# Crystals that contain silicon: Fermi velocity and maximum atomic spin moment from calculation

For 6 crystals that contain silicon, the Fermi velocity and maximum atomic spin moment were computed with WC in FLEUR, and the results appear in the table. The calculations started from structures that had already been relaxed with PBE. Unlike the other columns, the mean atomic mass required no calculation beyond the formula.

| crystal | structure | mean Fermi velocity (×10⁵ m/s) | mean atomic mass (u) | max. spin moment of an atom (μB) |
|---|---|---|---|---|
| CrCo2Si | Heusler | 1.9 | 49.5 | 2.0 |
| FeCo2Si | Heusler | 2.6 | 50.4 | 2.7 |
| TiSi2 | fluorite | 3.5 | 34.7 | 0.0 |
| Fe3Si | Fm-3m | 2.3 | 48.9 | 2.5 |
| CoRe2Si | F-43m | 2.9 | 114.9 | 1.4 |
| CoPtSiGe | Pmm2 | 3.0 | 88.7 | 0.3 |

Broadly, the crystals with the higher Fermi velocities were those with the smaller maximum atomic spin moments. Not every pair followed this tendency. FeCo2Si had the higher Fermi velocity (2.6 ×10⁵ m/s against 1.9 ×10⁵ m/s for CrCo2Si), yet its maximum atomic spin moment was larger: 2.7 μB against 2.0 μB. Among these crystals, FeCo2Si had the largest maximum atomic spin moment, at 2.7 μB, and TiSi2 the smallest, at 0.0 μB.